## Calculated lattice parameter a and shear modulus of crystals of space group P-4m2

Listed below are the lattice parameter a and shear modulus of 14 crystals of space group P-4m2. All values are calculated, with r2SCAN as the method and GPAW 26.7.0 as the program.

| crystal | a (Å) | shear modulus (GPa) |
|---|---|---|
| CsKMgTe2 | 5.19 | 6.8 |
| CsKMgSe2 | 4.85 | 8.7 |
| AgInTe2 | 4.54 | 14.4 |
| HgZnTe2 | 4.46 | 18.6 |
| ZnCdTe2 | 4.45 | 19.0 |
| Al2SbAs | 4.19 | 37.9 |
| Ga2SbAs | 4.18 | 39.8 |
| Zn3HgSe4 | 4.07 | 24.6 |
| GaInP2 | 4.01 | 43.1 |
| TlCuS2 | 4.00 | 22.1 |
| Ga3CuAs2Se2 | 3.99 | 37.9 |
| Ge3C | 3.61 | 77.0 |
| B2SbAs | 3.54 | 110.1 |
| GaBP2 | 3.50 | 85.4 |

On the whole, lattice parameter a and shear modulus move in opposite directions across the table, although individual crystals depart from this. The comparison of Ga2SbAs with TlCuS2 runs against this tendency. Although the lattice parameter a of Ga2SbAs is larger, at 4.18 Å compared with 4.00 Å, its shear modulus of 39.8 GPa is higher than the 22.1 GPa of TlCuS2. Taking separately the 4 crystals that contain tellurium, one obtains a mean shear modulus of 14.7 GPa. The other crystals give a mean of 48.7 GPa. Among all entries, the shear modulus is highest for B2SbAs, with 110.1 GPa, and lowest for CsKMgTe2, with 6.8 GPa.